# Computed minimum direct gaps of crystals that contain lanthanum

We calculated minimum direct gaps for 20 crystals that contain lanthanum. The method was WC. The program was SIESTA. The results are listed below. Before these calculations, all structures had been relaxed with PBEsol. Mean atomic masses were not calculated by the method. They are taken from the formula.

```
crystal                    minimum direct gap (eV)  mean atomic mass (u)
LaYAl2O6 (P-3m1)                              3.67                    38
LaYAl2O6 (P3m1)                               2.84                    38
La2Ti2O7 (Cmc2_1)                             2.93                    44
LaScO3 (Pnma)                                 3.93                    46
LaScO3 (cubic perovskite)                     2.76                    46
LaNbO4 (P2/c)                                 3.51                    49
LaIn2PO6 (P-3m1)                              1.90                    50
LaAl2BiO6 (P-3m1)                             2.47                    50
LaGaO3 (cubic perovskite)                     3.58                    51
SrLaGaO4 (I4mm)                               3.53                    51
La2ScInO6 (P2_1/c)                            4.29                    53
LaYO3 (P2_1/m)                                4.09                    55
LaYIn2O6 (P3m1)                               1.58                    55
La2LuScO6 (Pm)                                3.61                    59
La2O3 (P-3m1)                                 3.88                    65
KLaHfPbO6 (F-43m)                             2.59                    66
LaIn2BiO6 (P-3m1)                             2.35                    67
La2SO2 (P-3m1)                                3.29                    68
LaLuO3 (P3m1)                                 3.69                    72
RbLaAu4O8 (I-4)                               1.57                    81
```

The minimum direct gap does not follow the mean atomic mass in any clear way here. La2O3 and KLaHfPbO6 share almost the same mean atomic mass: 65 u against 66 u. Their minimum direct gap differs clearly: 3.88 eV against 2.59 eV. The minimum direct gap ranges from 1.57 eV for RbLaAu4O8 to 4.29 eV for La2ScInO6.